### Density, net spin moment per atom and volume per atom for crystals of four elements

I calculated the density, net spin moment per atom and volume per atom for 14 crystals of four elements with r2SCAN, using the unnamed code, and list the results below.

| crystal | structure | density (g/cm³) | net moment per atom (μB) | volume per atom (Å³) |
|---|---|---|---|---|
| LaMnAsO | P4/nmm | 6.15 | 0.00 | 19.232 |
| MgCoHg2O4 | Cm | 8.05 | 0.00 | 14.149 |
| Eu2MnCrBi4 | Imm2 | 9.07 | 0.05 | 28.548 |
| Al6Co3PtRu2 | P4/mmm | 8.12 | 0.06 | 12.544 |
| Na4CuPdF8 | P-1 | 3.92 | 0.07 | 12.525 |
| Ta2VMoO8 | Cm | 6.75 | 0.25 | 13.053 |
| Sr2GaOsO6 | Fm-3m | 7.35 | 0.30 | 11.998 |
| Ba2AlOsO6 | Fm-3m | 7.88 | 0.30 | 12.392 |
| KLiMnCl6 | P312 | 2.21 | 0.33 | 26.209 |
| BaHfCr2O7 | Imma | 6.73 | 0.36 | 11.934 |
| BaCaRu2O6 | Fm-3m | 6.37 | 0.42 | 12.390 |
| LiVFeO4 | Cmcm | 3.92 | 0.57 | 10.768 |
| LiVMnO4 | Cmcm | 3.76 | 0.71 | 11.151 |
| Mn2CoNi12Pt | I4/mmm | 9.84 | 1.17 | 11.270 |

On the whole, the volume per atom falls as the net spin moment per atom rises, though not for every pair. The tendency does not hold for KLiMnCl6 and Al6Co3PtRu2. Although KLiMnCl6 has the larger net spin moment per atom, 0.33 μB compared with 0.06 μB, its volume per atom of 26.209 Å³ is larger than the 12.544 Å³ of Al6Co3PtRu2. Mn2CoNi12Pt and LiVFeO4 likewise go against the tendency. Although Mn2CoNi12Pt has the larger net spin moment per atom of the two, at 1.17 μB versus 0.57 μB for LiVFeO4, its volume per atom of 11.270 Å³ is larger than that of LiVFeO4, which is 10.768 Å³.

Calculations of this kind do not show whether all of these crystals can be made, and some of them exist only on paper.